The table below lists the minimum direct gaps of 10 crystals of three elements, calculated with PBE0@PBE in GPAW 26.7.0. Before these calculations, each structure was relaxed with PBE. Mean atomic masses are listed for reference. They follow from the formulas rather than from the calculations.

| crystal | structure | mean atomic mass (u) | minimum direct gap (eV) |
|---|---|---|---|
| HfSO | P2_13 | 75.52 | 5.563 |
| NaInBr4 | R-3m | 76.24 | 2.868 |
| BaSb2O6 | P-31m | 52.98 | 5.319 |
| Ga3InN4 | Cm | 47.50 | 2.597 |
| HfGe5N8 | Pm | 46.69 | 3.557 |
| CsSrCl3 | P1 | 65.38 | 7.199 |
| Al2SbP | R3m | 51.67 | 1.643 |
| Hf3SnO8 | Pmm2 | 65.18 | 5.000 |
| Cs2HgO2 | I4/mmm | 99.68 | 4.348 |
| LaAlO3 | I4/mcm | 42.78 | 6.051 |

No crystal here exceeds CsSrCl3 in minimum direct gap, and none falls below Al2SbP, whose value of 1.643 eV compares with 7.199 eV for CsSrCl3. Whatever the mean atomic mass, the minimum direct gap varies without any evident dependence on it in this set.